## Calculated elastic constant C33 and elastic constant C11 of crystals that contain antimony

Calculated values of elastic constant C33 and elastic constant C11 are reported here for 10 crystals that contain antimony. They were obtained with MACE 0.3.16 at the MACE-MPA-0 level.

| crystal | C33 (GPa) | C11 (GPa) |
|---|---|---|
| InCo4Ni2Sb (R-3m) | 289 | 279.92 |
| Sc2TiSbO6 (R3) | 179 | 221.20 |
| InNi2AuSb (P3m1) | 191 | 157.40 |
| AlSbAsN (P3m1) | 109 | 115.88 |
| Al2GaSbAs2N2 (P3m1) | 104 | 107.72 |
| YCd4SbS4 (P4/mmm) | 72 | 93.99 |
| AlGa2InSb4 (R3m) | 91 | 83.07 |
| AlIn2TlSb4 (P-4m2) | 55 | 70.31 |
| MgZnGe2Sb4 (I-4) | 53 | 54.13 |
| NaCaSb (P4/nmm) | 47 | 40.03 |

Crystals with a higher elastic constant C11 generally also have a higher elastic constant C33, although the trend is not without exceptions. The trend does not hold for Sc2TiSbO6 and InNi2AuSb. The elastic constant C11 is higher for Sc2TiSbO6 (221.20 GPa) than for InNi2AuSb (157.40 GPa), but the elastic constant C33 of Sc2TiSbO6, 179 GPa, is lower than the 191 GPa of InNi2AuSb. The values of elastic constant C11 span the interval between 40.03 GPa, for NaCaSb, and 279.92 GPa, for InCo4Ni2Sb.